Using SIESTA 5.4.2 with vdW-DF-cx, the net spin moments per atom were calculated for 8 crystals of space group P-3m1, and the results are collected in the table below. For the relaxation of the crystal structures, PBE+D3(BJ) was used, a different method from the one behind these values. Unlike the other columns, the mean atomic mass was not calculated in the runs but simply worked out from the formula.

```json
[
  {"crystal": "ZrHf2VTe8", "net moment per atom (μB)": 0.109, "mean atomic mass (u)": 127},
  {"crystal": "VPt2Te2Se4", "net moment per atom (μB)": 0.158, "mean atomic mass (u)": 112},
  {"crystal": "Hf2VSnSe8", "net moment per atom (μB)": 0.094, "mean atomic mass (u)": 97},
  {"crystal": "Zr2VSnSe8", "net moment per atom (μB)": 0.095, "mean atomic mass (u)": 82},
  {"crystal": "VPtSe2S2", "net moment per atom (μB)": 0.193, "mean atomic mass (u)": 78},
  {"crystal": "Ti2VSnSe8", "net moment per atom (μB)": 0.090, "mean atomic mass (u)": 75},
  {"crystal": "ZrHf2VS8", "net moment per atom (μB)": 0.085, "mean atomic mass (u)": 63},
  {"crystal": "VSeS", "net moment per atom (μB)": 0.204, "mean atomic mass (u)": 54}
]
```

In this table, there is no clear relation between the mean atomic mass and the net spin moment per atom. A mean net spin moment per atom of 0.093 μB is found for the 3 crystals that contain tin, while the other crystals have a mean of 0.150 μB. Looking at the net spin moment per atom, the two ends of the range are VSeS with 0.204 μB and ZrHf2VS8 with 0.085 μB. The series Ti2VSnSe8 0.090 μB, Zr2VSnSe8 0.095 μB, Hf2VSnSe8 0.094 μB changes only one element, which moves down a group of the periodic table. The net spin moment per atom does not change in a single direction along it.